The values in the table were not taken from experiment but calculated with PET-OMat-S in UPET: they gave the mean nearest-neighbour distance and density of 14 crystals that contain fluorine. The column for mean atomic mass did not come from the calculations. It was worked out from the formula.

\begin{tabular}{lrrrr}
\hline
crystal & structure & mean nearest-neighbour distance (Å) & density (g/cm³) & mean atomic mass (u) \\
\hline
CsBiF6 & R-3 & 2.194 & 4.49 & 57 \\
Cu2NF & P-4m2 & 1.956 & 5.58 & 40 \\
RbCdF3 & cubic perovskite & 2.438 & 4.64 & 51 \\
AlGaFeF9 & P3m1 & 1.863 & 3.29 & 27 \\
FeF3 & R-3c & 1.958 & 3.42 & 28 \\
Na4H3F & Pm-3m & 2.394 & 1.73 & 14 \\
K2NaRhF6 & Fm-3m & 2.227 & 3.44 & 32 \\
Na2MnF4 & I4/mmm & 2.116 & 2.78 & 25 \\
NaF & rock salt & 2.347 & 2.70 & 21 \\
CaHF & P-43m & 2.375 & 2.42 & 20 \\
SrF2 & Pnma & 2.488 & 4.52 & 42 \\
CaZnF4 & I4\_1/a & 2.025 & 3.75 & 30 \\
Rb3CoF6 & I4/mmm & 2.137 & 3.67 & 43 \\
RbF & rock salt & 2.870 & 3.67 & 52 \\
\hline
\end{tabular}

The largest mean nearest-neighbour distance in the table belonged to RbF, at 2.870 Å, while AlGaFeF9 had the smallest mean nearest-neighbour distance, at 1.863 Å. Sorting the crystals by mean nearest-neighbour distance left their mean atomic mass values in no recognisable order.